Mean nearest-neighbour distance and formation energy across crystals of space group Cmcm

We calculate the mean nearest-neighbour distance and formation energy of 17 crystals of space group Cmcm with PET-OMat-S in UPET 0.3.1 and collect the values in the table below.

```
crystal   mean nearest-neighbour distance (Å)  formation energy (eV/atom)
Al2GaN3                                1.9043                       -0.97
ZrSbH3                                 1.9896                       -0.15
Fe3B                                   2.1018                       -0.21
NbB                                    2.1535                       -0.76
Zr2HfN3                                2.2628                       -1.82
BiPSe4                                 2.3148                       -0.09
Fe2CoNi                                2.4275                        0.00
ScZnPt                                 2.6918                       -0.94
YbSi                                   2.6941                       -0.82
ScGe                                   2.7080                       -0.83
AgCl                                   2.7281                       -0.53
NbWMo                                  2.7413                       -0.05
ScZnAu                                 2.7745                       -0.62
CePt                                   2.9681                       -1.08
Hf2Ag                                  3.0041                        0.08
Na2LiTe3                               3.1015                       -0.69
Na9Sn4                                 3.1609                       -0.19
```

Sorting by the formation energy leaves the mean nearest-neighbour distance without any clear pattern. The formation energy ranges from -1.82 eV/atom for Zr2HfN3 to 0.08 eV/atom for Hf2Ag.